For each of 18 carbon-doped crystals, the table shows the distance to the site's neighbours and change in volume per atom. These figures were computed with PBEsol, using the unnamed code.

```
crystal    crystal structure                                                              defect  mean distance to neighbours (Å)  change in volume (%)
SiO2                P4_12_12                                           C-doped, cell of 48 atoms                             1.39                −6.680
AlMoB                   Cmcm                                           C-doped, cell of 30 atoms                             1.75                −0.425
Si3Ge3N8                  Cc                                           C-doped, cell of 28 atoms                             1.85                 1.081
Si5PbN8                 R-3m                                           C-doped, cell of 28 atoms                             1.94                 0.634
GaN                    I-4m2  C-doped, −2.4% biaxial strain in the (001) plane, cell of 32 atoms                             1.94                 0.599
Al5GaN6                 P3m1                                           C-doped, cell of 48 atoms                             1.95                 0.773
AlGa3P2N2                 Cm                                           C-doped, cell of 32 atoms                             1.98                 0.071
ZnS                      R3m                                           C-doped, cell of 40 atoms                             2.01                −2.146
PtS                 P4_2/mmc                                           C-doped, cell of 32 atoms                             2.03                −2.579
AlGa5P3N3               P3m1                                           C-doped, cell of 36 atoms                             2.05                −0.231
LaRh3B                 Pm-3m                                           C-doped, cell of 40 atoms                             2.07                −0.257
MgSnAs2                  R3m                                           C-doped, cell of 28 atoms                             2.09                −4.167
AlIn5N6                 P3m1                                           C-doped, cell of 36 atoms                             2.15                 0.376
Zr4O                     R-3                                           C-doped, cell of 30 atoms                             2.25                 0.743
Zr2InN              P6_3/mmc                                           C-doped, cell of 32 atoms                             2.27                 0.588
Sc3InN4               P4/mmm                                           C-doped, cell of 32 atoms                             2.27                 0.642
Mo5Si3                I4/mcm                                           C-doped, cell of 32 atoms                             2.47                −1.732
PbS                rock salt                                           C-doped, cell of 32 atoms                             2.65                −3.044
```

The distance to the site's neighbours ranges from 1.39 Å for C-doped SiO2 to 2.65 Å for C-doped PbS. Sorted by distance to the site's neighbours, the crystals show no orderly pattern in their changes in volume per atom. The distance to the site's neighbours alone does not settle the change in volume per atom. C-doped LaRh3B and C-doped MgSnAs2 are close in distance to the site's neighbours (2.07 Å, 2.09 Å) yet differ clearly in change in volume per atom (−0.257 %, −4.167 %).